Table of point defects in crystals that contain oxygen with defect formation energy and gap between filled and empty levels

We calculated the defect formation energy and gap between filled and empty levels of 8 point defects in crystals that contain oxygen. The method was PBE. The calculations ran in VASP.

```
crystal     crystal structure                                                                  defect  defect formation energy (eV)  gap between filled and empty levels (eV)
Ba3Hf2SnO9              P-3m1                              Ba vacancy (site 2 of 2), cell of 29 atoms                          8.60                                      0.00
SiO2                       C2                              Si vacancy (site 2 of 3), cell of 23 atoms                          7.59                                      0.02
NaInO2                   R-3m  Na vacancy, +2.4% biaxial strain in the (0001) plane, cell of 27 atoms                          3.95                                      0.00
Sr2TiSnO6                I4/m                               O vacancy (4-fold site), cell of 29 atoms                          3.69                                      1.64
MgTi2GeO6                  R3                                            Mg vacancy, cell of 39 atoms                          3.41                                      1.26
YNbO4                    P2/c                                        H interstitial, cell of 25 atoms                          1.71                                      0.10
CrInH2O4                   Pm                                        H interstitial, cell of 33 atoms                          1.61                                      0.00
Mn5O8                    C2/m                               O vacancy (site 2 of 3), cell of 25 atoms                          0.81                                      0.00
```

In this table the gap between filled and empty levels and the defect formation energy show no clear relation.

We consider neutral defects only. The defect energies refer to exchange of atoms with the pure elements.